Table of minimum direct gap and surface energy for films with (11-20) faces

The following 10 films with (11-20) faces were calculated with r2SCAN. The program was VASP. The table shows their minimum direct gap and surface energy.

| crystal | crystal structure | film | minimum direct gap (eV) | surface energy (J/m²) |
|---|---|---|---|---|
| MgZn2N2(11-20) | P-3m1 | 8.3 Å | 0.394 | 1.9 |
| Al2GaAs2P(11-20) | P3m1 | 5.9 Å | 0.783 | 0.9 |
| SrAlSnH(11-20) | P3m1 | 8.9 Å | 0.753 | 0.8 |
| Al2In2P3N(11-20) | P3m1 | 9.6 Å | 1.125 | 0.7 |
| MgS(11-20) | wurtzite | 18.1 Å | 4.126 | 0.6 |
| AlIn2Sb3(11-20) | P3m1 | 9.1 Å | 1.343 | 0.5 |
| Zn2SeS(11-20) | P3m1 | 5.8 Å | 3.018 | 0.4 |
| Ga4CdSb4S(11-20) | R3m | 4.3 Å | 1.754 | 0.4 |
| NaBiF4(11-20) | R-3m | 8.0 Å | 4.878 | 0.3 |
| Cs2O(11-20) | R-3m | 14.4 Å | 1.175 | 0.2 |

The minimum direct gap spans a range from 0.394 eV for MgZn2N2(11-20) to 4.878 eV for NaBiF4(11-20). The surface energy and the minimum direct gap tend to move in opposite directions. Where the surface energy is higher, the minimum direct gap is mostly smaller. Not every pair follows this. MgS(11-20) has a surface energy of 0.6 J/m², and Cs2O(11-20) one of 0.2 J/m². The minimum direct gap of MgS(11-20) is larger, however, at 4.126 eV compared with 1.175 eV. We may divide the table into two groups. The 4 crystals that contain aluminium have a mean minimum direct gap of 1.001 eV. The others have one of 2.558 eV.